The table lists 10 films with (111) faces with their density of states near the Fermi level and mean nearest-neighbour distance, calculated with PBE in VASP.

```
crystal        crystal structure                     film  DOS within 0.2 eV of the Fermi level (states/eV per atom)  mean nearest-neighbour distance (Å)
Ag(111)                      fcc                    7.2 Å                                                       0.30                                 2.91
Rh(111)                      fcc                    6.6 Å                                                       1.75                                 2.66
Ir2P(111)                      –  10 Å, Ir at the surface                                                       0.34                                 2.40
FePd3(111)            Cu3Au type                    6.7 Å                                                       0.97                                 2.68
Cu(111)                      fcc                    8.4 Å                                                       0.34                                 2.55
Cu2Pt3(111)                    –  12 Å, Cu at the surface                                                       1.13                                 2.66
CoCu(111)                      –   8 Å, Co at the surface                                                       1.05                                 2.52
PdPt3(111)            Cu3Au type                    9.1 Å                                                       2.01                                 2.78
Ni(111)                        –  12 Å, Ni at the surface                                                       1.79                                 2.47
Cs2TaCl6(111)              Fm-3m                    6.1 Å                                                       1.07                                 2.69
```

Among these crystals, Ir2P(111) has the smallest mean nearest-neighbour distance, 2.40 Å, while that of Ag(111) is largest, 2.91 Å. The density of states near the Fermi level and the mean nearest-neighbour distance vary here without a clear connection.